The table below lists the electron affinity, minimum direct gap and ionisation energy of 11 films that contain phosphorus, all calculated with TPSS in VASP 6.6.1. The calculations start from structures that had already been relaxed with PBE.

| crystal | crystal structure | film | electron affinity (eV) | minimum direct gap (eV) | ionisation energy (eV) |
|---|---|---|---|---|---|
| ZnSiP2(110) | I-42d | 17.2 Å | 4.573 | 1.2 | 5.6 |
| AlP(110) | zinc blende | 11.7 Å | 4.423 | 1.8 | 5.8 |
| Al2AsP(11-20) | R3m | 11.9 Å | 4.364 | 1.6 | 5.6 |
| Al5GaAs4P2(010) | Cm | 18.0 Å | 4.300 | 1.5 | 5.3 |
| Li3PSe4(100) | I-42m | 14.9 Å | 3.945 | 1.6 | 5.4 |
| Al2Ga4Sb4AsP(010) | – | 9 Å, P at the surface | 3.927 | 0.8 | 4.7 |
| Ga4AsP2N(100) | – | 8 Å, N at the surface | 3.899 | 1.5 | 5.4 |
| Ga2AsP(100) | – | 8 Å, As at the surface | 3.721 | 1.9 | 5.4 |
| Ga4SbAsP2(100) | – | 8 Å, Sb at the surface | 3.706 | 1.8 | 5.2 |
| In5As2P3(100) | I-4m2 | 4.3 Å | 3.498 | 1.7 | 5.2 |
| Mg2PCl(11-20) | P3m1 | 9.9 Å | 3.312 | 1.7 | 5.1 |

- The ionisation energy spans from 4.7 eV for Al2Ga4Sb4AsP(010) to 5.8 eV for AlP(110).
- The ionisation energy and the electron affinity mostly rise together here.
- Ga4SbAsP2(100) and Al2Ga4Sb4AsP(010) go against this. Although Ga4SbAsP2(100) has the higher ionisation energy of the two, 5.2 eV against 4.7 eV, its electron affinity is smaller, 3.706 eV against 3.927 eV.